Calculations with MEAM in LAMMPS 22 Jul 2025 give the mean nearest-neighbour distance and surface energy for each of the 16 films that contain cobalt in the table.

| crystal | crystal structure | film | mean nearest-neighbour distance (Å) | surface energy (J/m²) |
|---|---|---|---|---|
| TiCo(110) | CsCl type | 6.2 Å | 2.5108 | 2.86 |
| FeCo(100) | C2/m | 16.9 Å | 2.4260 | 2.42 |
| MnFe2Co(110) | P4mm | 6.0 Å | 2.4114 | 2.05 |
| AlCo2Ni(100) | I4/mmm | 7.1 Å | 2.4610 | 2.18 |
| CoCu2(001) | I4/mmm | 11.2 Å | 2.5005 | 1.39 |
| Mn2CoNi(110) | P4/mmm | 8.1 Å | 2.4489 | 1.08 |
| Al5CoNi4(110) | P4/mmm | 4.0 Å | 2.4355 | 1.50 |
| CoPd(10-10) | R-3m | 6.1 Å | 2.5040 | 2.01 |
| AlCo(110) | CsCl type | 6.0 Å | 2.3973 | 1.76 |
| Co4Pd3(100) | C2/m | 5.2 Å | 2.5364 | 2.19 |
| CoNi4(100) | C2/m | 10.6 Å | 2.4653 | 1.96 |
| Co2Cu(10-10) | P-3m1 | 10.7 Å | 2.4557 | 1.85 |
| Fe4Co(100) | C2/m | 17.1 Å | 2.4393 | 2.36 |
| CoNi(110) | P4/mmm | 3.5 Å | 2.3788 | 1.92 |
| Al3Co(111) | Cu3Au type | 6.5 Å | 2.5951 | 1.15 |
| MnCoNi2(110) | Pmmm | 8.3 Å | 2.4645 | 1.59 |

The highest surface energy belongs to TiCo(110), at 2.86 J/m². The lowest surface energy belongs to Mn2CoNi(110), at 1.08 J/m². In this table, the mean nearest-neighbour distance and the surface energy show no clear relation to each other. Among the crystals, 3 contain iron. Their mean surface energy is 2.28 J/m², while the other crystals have a mean of 1.80 J/m².